Band gap and electron affinity of films with (010) faces from calculation

This table gives the band gap and electron affinity of 10 films with (010) faces. Every value was computed with PBE using SIESTA. Structures used here were relaxed beforehand with r2SCAN.

```
crystal          crystal structure             film  band gap (eV)  electron affinity (eV)
Ba2TaBiO6(010)                C2/m           12.2 Å          2.731                   2.079
HfSnO4(010)                 P2_1/c            4.8 Å          2.405                   5.165
AlBN2(010)                      Cm            6.7 Å          2.088                   2.881
InCuSeS(010)                    Cc            4.0 Å          1.639                   3.677
HfSiO4(010)                   Cmmm           13.1 Å          1.597                   5.508
Sc2InN3(010)                  Immm            4.6 Å          1.474                   2.408
BaSe2(010)                    C2/c            4.8 Å          1.295                   3.893
YSc2In2N5(010)                Imm2            4.6 Å          1.114                   2.596
SiSn(010)                     Imm2  7.4 Å, H-capped          1.089                   3.595
Al4GaSb4As(010)                 Cm            8.7 Å          0.881                   3.862
```

Between electron affinity and band gap, the table shows no evident link. At 2.731 eV, the band gap of Ba2TaBiO6(010) is the largest listed. Al4GaSb4As(010) sits at the other end with 0.881 eV.